## Crystals that contain molybdenum: formation energy and mean nearest-neighbour distance

Here we collect calculated formation energy and mean nearest-neighbour distance for 9 crystals that contain molybdenum. The calculations used PET-OMAD-S and were run in UPET.

| crystal | structure | formation energy (eV/atom) | mean nearest-neighbour distance (Å) |
|---|---|---|---|
| Ti2NbMoN2 | Imm2 | -1.10 | 2.0387 |
| Hf3Ti2MoN6 | C2/m | -1.66 | 2.1538 |
| TaMoCN | P4/mmm | -0.49 | 2.1618 |
| Ta4MoC5 | C2/m | -0.53 | 2.1745 |
| SrHfMo2P6 | Pma2 | -0.71 | 2.4767 |
| WMoSi2Ge2 | Cm | -0.31 | 2.6198 |
| Al3Mo | I4/mmm | -0.26 | 2.6772 |
| ReMo | Cmmm | 0.10 | 2.6875 |
| WMo | Pmm2 | 0.00 | 2.7196 |

- The formation energy and the mean nearest-neighbour distance tend to go together in this table: a higher formation energy usually comes with a larger mean nearest-neighbour distance.
- Compare TaMoCN with SrHfMo2P6. Although TaMoCN has the higher formation energy (-0.49 eV/atom versus -0.71 eV/atom), its mean nearest-neighbour distance of 2.1618 Å is smaller than the 2.4767 Å of SrHfMo2P6.
- The formation energy is highest for ReMo (0.10 eV/atom) and lowest for Hf3Ti2MoN6 (-1.66 eV/atom).